This table holds density, transverse speed of sound and minimum optical phonon frequency for 15 crystals that contain chlorine. The calculations used PET-MAD-S 1.6 as implemented in UPET.

| crystal | density (g/cm³) | transverse speed of sound (km/s) | min. optical phonon at Γ (cm⁻¹) |
|---|---|---|---|
| Na2HCl (R-3m) | 1.85 | 2.73 | 128 |
| K6CdCl8 (Fm-3m) | 2.17 | 2.14 | 59 |
| CsKICl (R3m) | 3.23 | 1.45 | 56 |
| NaAgCl2 (P4/mmm) | 3.84 | 1.85 | 55 |
| KSr2AsCl2 (P-6m2) | 3.14 | 1.96 | 53 |
| Cs2AgAsCl6 (Fm-3m) | 3.86 | 1.87 | 53 |
| Li4AgCl5 (I4/mmm) | 2.84 | 2.45 | 43 |
| LiCuBrCl (P3m1) | 3.60 | 1.65 | 41 |
| CsNaCl2 (Cmcm) | 3.07 | 1.81 | 37 |
| Cs4PCl (P-6m2) | 4.11 | 1.16 | 30 |
| CsTlCl2 (P-3m1) | 4.51 | 1.21 | 27 |
| Cu4BrCl3 (P3m1) | 4.58 | 1.51 | 26 |
| NaInICl (P4/mmm) | 3.62 | 1.36 | -102 |
| Cs2AgAsCl6 (P4/mmm) | 3.83 | 1.90 | -149 |
| CsGeI2Cl (P4/mmm) | 4.38 | 1.68 | -172 |

Across the table, the minimum optical phonon frequency ranges from -172 cm⁻¹ for CsGeI2Cl to 128 cm⁻¹ for Na2HCl. Where the density is higher, the minimum optical phonon frequency is usually lower.

The trend fails for NaAgCl2 and CsNaCl2. NaAgCl2 has the higher density of the two, 3.84 g/cm³ against 3.07 g/cm³. Still, its minimum optical phonon frequency is higher, at 55 cm⁻¹ against 37 cm⁻¹. CsKICl and Li4AgCl5 break the trend too. The density is 3.23 g/cm³ for CsKICl and 2.84 g/cm³ for Li4AgCl5, so it is higher for CsKICl. The minimum optical phonon frequency is 56 cm⁻¹ for CsKICl and 43 cm⁻¹ for Li4AgCl5, so CsKICl's minimum optical phonon frequency is higher. NaAgCl2 and Cs2AgAsCl6 (P4/mmm) have nearly the same density (3.84 g/cm³ and 3.83 g/cm³). Their minimum optical phonon frequency differs clearly: 55 cm⁻¹ against -149 cm⁻¹.

In the table, a negative frequency stands for an imaginary one. An imaginary frequency means that the structure is not stable in this form.